Each of the 14 silicon-doped crystals that contain phosphorus in the table was calculated with GFN1-xTB in tblite, and the table gives the resulting distance to the site's neighbours and change in volume per atom.

```json
[
  {"crystal": "Al3Ga3As4P2", "crystal structure": "P3m1", "defect": "Si-doped, cell of 36 atoms", "mean distance to neighbours (Å)": 2.33, "change in volume (%)": 0.59},
  {"crystal": "AlGaIn2P4", "crystal structure": "P3m1", "defect": "Si-doped, cell of 32 atoms", "mean distance to neighbours (Å)": 2.32, "change in volume (%)": -0.03},
  {"crystal": "AlInP2", "crystal structure": "P-4m2", "defect": "Si-doped, cell of 32 atoms", "mean distance to neighbours (Å)": 2.29, "change in volume (%)": -0.05},
  {"crystal": "Al2GaAsP2", "crystal structure": "Imm2", "defect": "Si-doped, cell of 30 atoms", "mean distance to neighbours (Å)": 2.34, "change in volume (%)": 1.44},
  {"crystal": "B6AsP5", "crystal structure": "Cm", "defect": "Si-doped, cell of 36 atoms", "mean distance to neighbours (Å)": 1.98, "change in volume (%)": 0.76},
  {"crystal": "In2AsP", "crystal structure": "R3m", "defect": "Si-doped, cell of 28 atoms", "mean distance to neighbours (Å)": 2.29, "change in volume (%)": -2.20},
  {"crystal": "GaInP2", "crystal structure": "R3m", "defect": "Si-doped, +1.5% biaxial strain in the (0001) plane, cell of 28 atoms", "mean distance to neighbours (Å)": 2.53, "change in volume (%)": 0.54},
  {"crystal": "Al2GaP3", "crystal structure": "Imm2", "defect": "Si-doped, −2% biaxial strain in the (100) plane, cell of 30 atoms", "mean distance to neighbours (Å)": 2.27, "change in volume (%)": 1.12},
  {"crystal": "Al4GaP5", "crystal structure": "Imm2", "defect": "Si-doped, cell of 30 atoms", "mean distance to neighbours (Å)": 2.30, "change in volume (%)": 0.98},
  {"crystal": "Al2Ga3As2P3", "crystal structure": "R3m", "defect": "Si-doped, cell of 30 atoms", "mean distance to neighbours (Å)": 2.35, "change in volume (%)": 0.41},
  {"crystal": "Ga4As3P", "crystal structure": "R3m", "defect": "Si-doped, −0.5% biaxial strain in the (0001) plane, cell of 32 atoms", "mean distance to neighbours (Å)": 2.35, "change in volume (%)": 0.52},
  {"crystal": "Ga5As2P3", "crystal structure": "R3m", "defect": "Si-doped, cell of 30 atoms", "mean distance to neighbours (Å)": 2.34, "change in volume (%)": 0.36},
  {"crystal": "GaP", "crystal structure": "wurtzite", "defect": "Si-doped, −0.75% biaxial strain in the (0001) plane, cell of 36 atoms", "mean distance to neighbours (Å)": 2.25, "change in volume (%)": 0.54},
  {"crystal": "Al5As2P3", "crystal structure": "I-4m2", "defect": "Si-doped, cell of 50 atoms", "mean distance to neighbours (Å)": 2.37, "change in volume (%)": 1.05}
]
```

In this table, change in volume per atom and distance to the site's neighbours show no clear relation to each other. The mean distance to the site's neighbours is 2.34 Å for the 10 crystals that contain gallium and 2.23 Å for all other entries.